# Point defects in crystals that contain antimony: defect formation energy, outward shift of the neighbours and maximum shift of a host atom

Values of defect formation energy, outward shift of the neighbours and maximum shift of a host atom for 13 point defects in crystals that contain antimony are given below. They were calculated with VASP at the rev-vdW-DF2 level.

| crystal | crystal structure | defect | defect formation energy (eV) | mean outward shift of neighbours (Å) | max. shift of a host atom (Å) |
|---|---|---|---|---|---|
| BSbN2 | P-3m1 | N vacancy (next to 3 B), cell of 31 atoms | 6.1 | 0.21 | 0.22 |
| BiSbTe2Se | P2/m | Sb vacancy, cell of 29 atoms | 2.2 | 0.05 | 0.21 |
| GaBSbN | R3m | B-on-Ga antisite, cell of 28 atoms | 2.1 | -0.41 | 0.44 |
| GeBiSb3Te7 | P3m1 | Te vacancy (site 1 of 7), cell of 35 atoms | 1.6 | -0.15 | 0.16 |
| Ni2SbPS6 | P31m | Ni vacancy, cell of 29 atoms | 1.6 | 0.09 | 0.18 |
| Ge2SbAsTe5 | P3m1 | Te vacancy (next to 3 As), cell of 35 atoms | 1.5 | -0.01 | 0.31 |
| GeSb2Te3S | R3m | S vacancy, cell of 27 atoms | 1.5 | -0.03 | 0.21 |
| Bi3Sb3Se4S2 | P3m1 | Sb-on-Se antisite (site 2 of 4), cell of 36 atoms | 1.1 | 0.02 | 0.12 |
| GeSb2Te4 | R3m | Ge vacancy, cell of 27 atoms | 1.0 | -0.03 | 0.20 |
| Bi2Sb2Te5Se | Pm | Te-on-Sb antisite (next to 1 Se and 5 Te), cell of 30 atoms | 0.9 | 0.02 | 0.11 |
| Ge2Sb2Te5 | P-3m1 | Sb-on-Ge antisite, cell of 36 atoms | 0.4 | 0.08 | 0.14 |
| Sb4Te2Se3S | Cm | Te-on-Se antisite (site 1 of 3), cell of 30 atoms | 0.3 | 0.06 | 0.07 |
| Sb4Te5Se | C2/m | Se-on-Te antisite (site 1 of 3), cell of 30 atoms | -0.1 | -0.05 | 0.06 |

The N vacancy in BSbN2 has the largest outward shift of the neighbours in the table, at 0.21 Å. The B-on-Ga antisite in GaBSbN has the smallest, at -0.41 Å. The maximum shift of a host atom does not follow the outward shift of the neighbours in any clear way in these data.

Each defect is neutral. Its energy assumes that atoms are exchanged with the pure elements.